Each row gives the density, elastic constant C44 and Poisson's ratio of one of 14 crystals that contain lithium, as calculated with PET-MAD-S 1.6+D3(BJ) in UPET.

| crystal | density (g/cm³) | C44 (GPa) | Poisson's ratio |
|---|---|---|---|
| LiAsH6 (R-3) | 2.08 | 16 | 0.162 |
| SrLi2HfGe2 (P-62m) | 5.94 | 59 | 0.186 |
| Li2BiSbO6 (R3) | 6.81 | 103 | 0.223 |
| Li5Br2Cl3 (R-3m) | 2.82 | 22 | 0.226 |
| BaLiTeF (P4/nmm) | 4.99 | 31 | 0.236 |
| LiAsCl6 (R-3) | 2.82 | 11 | 0.246 |
| LiSbS2 (P-3m1) | 3.99 | 24 | 0.253 |
| LiTiAlPd (F-43m) | 5.53 | 97 | 0.268 |
| Li2VBiO6 (R3) | 6.05 | 52 | 0.273 |
| LiZrAlPd (F-43m) | 6.15 | 83 | 0.276 |
| LiHfAlPd (F-43m) | 8.61 | 92 | 0.281 |
| Li2GaInS4 (I-42m) | 3.27 | 27 | 0.302 |
| LiBiF4 (R-3m) | 6.02 | 30 | 0.333 |
| Li2AgPSe4 (I-42m) | 4.32 | 15 | 0.344 |

Density ranges from 2.08 g/cm³ for LiAsH6 to 8.61 g/cm³ for LiHfAlPd. Density and elastic constant C44 tend to rise together in this table.

Li2VBiO6 goes against this: its density is higher than that of LiTiAlPd (6.05 g/cm³ against 5.53 g/cm³), yet its elastic constant C44 is lower (52 GPa against 97 GPa). One more exception: for Li2AgPSe4 the density is higher than for Li5Br2Cl3, 4.32 g/cm³ compared with 2.82 g/cm³, but the elastic constant C44 is lower, 15 GPa compared with 22 GPa.